I calculated the electron affinity, minimum direct gap and ionisation energy of 7 films with (10-10) faces with HSE06@PBE, using GPAW 26.7.0, and the values are collected in the table below. The crystal structures I started from were relaxed with PBE.

```
crystal	crystal structure	film	electron affinity (eV)	minimum direct gap (eV)	ionisation energy (eV)
MgZn5O6(10-10)	P31m	9.9 Å	4.513	3.23	7.7
CsInI2(10-10)	P-3m1	17.9 Å	2.527	3.22	5.6
AlAs(10-10)	wurtzite	3.5 Å	2.965	3.11	6.1
ZnS(10-10)	P6_3mc	10.0 Å	3.634	3.04	6.7
ZnO(10-10)	wurtzite	8.5 Å	4.711	2.64	7.4
CdS(10-10)	wurtzite	14.6 Å	4.407	2.20	6.6
NaInO2(10-10)	R-3m	5.7 Å	4.978	2.09	7.1
```

The ionisation energy ranges from 5.6 eV for CsInI2(10-10) up to 7.7 eV for MgZn5O6(10-10). I see a general trend: a higher ionisation energy usually comes with a larger electron affinity. One case that goes against this is MgZn5O6(10-10) and NaInO2(10-10): MgZn5O6(10-10) has the higher ionisation energy of the two (7.7 eV against 7.1 eV), yet its electron affinity of 4.513 eV is smaller than the 4.978 eV of NaInO2(10-10). The 3 crystals that contain oxygen have a mean ionisation energy of 7.4 eV. For the others it is 6.2 eV.